For 8 crystals that contain lithium we calculated the density and volume per atom with PBEsol, using the unnamed plane-wave code, and the results are collected in the following table. We list the mean atomic mass for reference. It is worked out from the formula, not from the calculations.

| crystal | structure | density (g/cm³) | mean atomic mass (u) | volume per atom (Å³) |
|---|---|---|---|---|
| Li2HgSiSe4 | I-4 | 4.847 | 69.8 | 23.92 |
| LiSc | P4/mmm | 1.953 | 25.9 | 22.07 |
| LiSiPb | P6_3/mmc | 6.486 | 80.7 | 20.67 |
| LiMgAuSn | F-43m | 7.998 | 86.7 | 18.01 |
| LiBiO3 | P2_1/c | 6.436 | 52.8 | 13.62 |
| Li5TiAs2N | P4/mmm | 3.395 | 27.4 | 13.39 |
| Li2AgHF2 | P-3m1 | 4.462 | 26.8 | 9.97 |
| LiNiP2O7 | C2 | 3.636 | 21.8 | 9.95 |

Of the crystals in the table, LiMgAuSn has the highest density, at 7.998 g/cm³, and LiSc has the lowest density, at 1.953 g/cm³. On the whole, the density goes up with the mean atomic mass: where the mean atomic mass is higher, the density tends to be higher too. Not every pair fits. Li2HgSiSe4 has a mean atomic mass of 69.8 u and LiBiO3 one of 52.8 u, so the mean atomic mass of Li2HgSiSe4 is higher, but the density of Li2HgSiSe4 is lower: 4.847 g/cm³, compared with 6.436 g/cm³ for LiBiO3. It may seem odd that Li2HgSiSe4 is less dense than LiBiO3 while its atoms are heavier. The explanation is the volume per atom, which is 23.92 Å³ for Li2HgSiSe4 and 13.62 Å³ for LiBiO3. Because density is the mean atomic mass divided by this volume, the larger room per atom decides the comparison.